## Crystals of space group R32 that contain nitrogen: calculated band gap and lattice parameter a

This memo reports the band gap and lattice parameter a of 9 crystals of space group R32 that contain nitrogen. All values were calculated with PBE using VASP.

\begin{tabular}{lrr}
\hline
crystal & band gap (eV) & a (Å) \\
\hline
Sc5InN6 & 1.2 & 6.4879 \\
Al5BN6 & 3.5 & 5.4037 \\
ZrNb5N6 & 0.0 & 5.2476 \\
TaNb5N6 & 0.0 & 5.1243 \\
TaNb2N3 & 0.0 & 5.1218 \\
Ta2NbN3 & 0.0 & 5.1174 \\
VW2N3 & 0.0 & 4.9208 \\
VMo2N3 & 0.0 & 4.9134 \\
VCr2N3 & 0.0 & 4.6804 \\
\hline
\end{tabular}

At 6.4879 Å, the lattice parameter a of Sc5InN6 is the largest in this set. That of VCr2N3, at 4.6804 Å, is the smallest. The data indicate that lattice parameter a and band gap tend to increase together. A larger lattice parameter a is mostly accompanied by a larger band gap. This does not hold for Sc5InN6 and Al5BN6. The lattice parameter a is 6.4879 Å for Sc5InN6 and 5.4037 Å for Al5BN6, whereas the band gap is 1.2 eV for Sc5InN6 and 3.5 eV for Al5BN6, so that the band gap of Sc5InN6 is smaller. Averaged over the 3 crystals that contain vanadium, the lattice parameter a is 4.8382 Å. For the others, the average is 5.4171 Å. Substituting one element by its heavier group neighbours increases the lattice parameter a step by step (VCr2N3 4.6804 Å, VMo2N3 4.9134 Å, VW2N3 4.9208 Å). Band gaps from PBE are, as a rule, smaller than those measured.